Exercise: change in volume per atom, density of states near the Fermi level and distance to the site's neighbours across point defects in crystals that contain palladium

In this exercise we work with 9 point defects in crystals that contain palladium, whose change in volume per atom, density of states near the Fermi level and distance to the site's neighbours were computed at the HSE06 level in the unnamed plane-wave code.

| crystal | crystal structure | defect | change in volume (%) | DOS within 0.4 eV of the Fermi level (states/eV per atom) | mean distance to neighbours (Å) |
|---|---|---|---|---|---|
| Mg2Pd3Si | R-3m | Al-doped, cell of 24 atoms | 0.8 | 0.22 | 2.49 |
| Cu4Pd | C2/m | Ni-doped, cell of 30 atoms | -1.3 | 0.25 | 2.56 |
| Cu3Pd | Cu3Au type | 8.33% Au | 2.9 | 0.24 | 2.69 |
| TiPd3 | P6_3/mmc | 8.33% Au | 1.3 | 0.38 | 2.78 |
| NiCuPd4Sn2 | Pmmm | 6.25% Pt | 0.0 | 0.30 | 2.78 |
| PdTe2 | CdI2 type | 16.7% I | 3.5 | 0.44 | 2.82 |
| CuPd2Sn | P4/mmm | 12.5% Pb | 0.8 | 0.32 | 2.84 |
| ScInPdPt | F-43m | Cd-doped, cell of 32 atoms | -0.1 | 0.39 | 2.85 |
| ZrPdAs | P-62m | Nb-doped, cell of 27 atoms | -0.8 | 0.45 | 2.94 |

If the rows are compared pairwise, the one with the larger distance to the site's neighbours usually also has the higher density of states near the Fermi level. Against the tendency, Cu3Pd with 8.33% Au combines a larger distance to the site's neighbours than Ni-doped Cu4Pd (2.69 Å against 2.56 Å) with a density of states near the Fermi level that is lower (0.24 states/eV per atom against 0.25 states/eV per atom). Of all entries, Nb-doped ZrPdAs shows the largest distance to the site's neighbours (2.94 Å), while Al-doped Mg2Pd3Si shows the smallest (2.49 Å).